## Sheets that contain germanium: mean nearest-neighbour distance, ionisation energy and band gap

We calculated the mean nearest-neighbour distance, ionisation energy and band gap of 13 sheets that contain germanium. The method was r2SCAN+D3(BJ), and the program was VASP 6.6.1.

```
crystal           form  mean nearest-neighbour distance (Å)  ionisation energy (eV)  band gap (eV)
Ge3Sb2O9      2 layers                               1.7758                    5.88            3.9
Ge2CO2    single layer                               1.8299                    7.79            2.2
ZnGeCl6   single layer                               2.3252                    8.03            3.1
GeP       single layer                               2.3339                    5.91            2.0
GeAsSe        2 layers                               2.3910                    5.89            2.1
GeAs      single layer                               2.4392                    5.48            1.8
GeSn2S6   single layer                               2.4573                    6.95            1.6
GeSn3S8   single layer                               2.4995                    6.93            1.5
CdGeBr6       2 layers                               2.5324                    7.25            1.8
CrGeTe3       2 layers                               2.5840                    5.17            0.6
GeSnSe4       2 layers                               2.5990                    6.05            0.3
GeSn3Se8      2 layers                               2.6471                    6.15            0.6
La2GeBr2  single layer                               3.0771                    4.89            0.7
```

Of all crystals listed, La2GeBr2 has the largest mean nearest-neighbour distance (3.0771 Å). Ge3Sb2O9 has the smallest mean nearest-neighbour distance (1.7758 Å). There is an inverse tendency between band gap and mean nearest-neighbour distance. Crystals with a larger band gap mostly show a smaller mean nearest-neighbour distance. La2GeBr2 and GeSnSe4 run against this trend. La2GeBr2 has the larger band gap (0.7 eV against 0.3 eV). Yet its mean nearest-neighbour distance is larger, at 3.0771 Å against 2.5990 Å.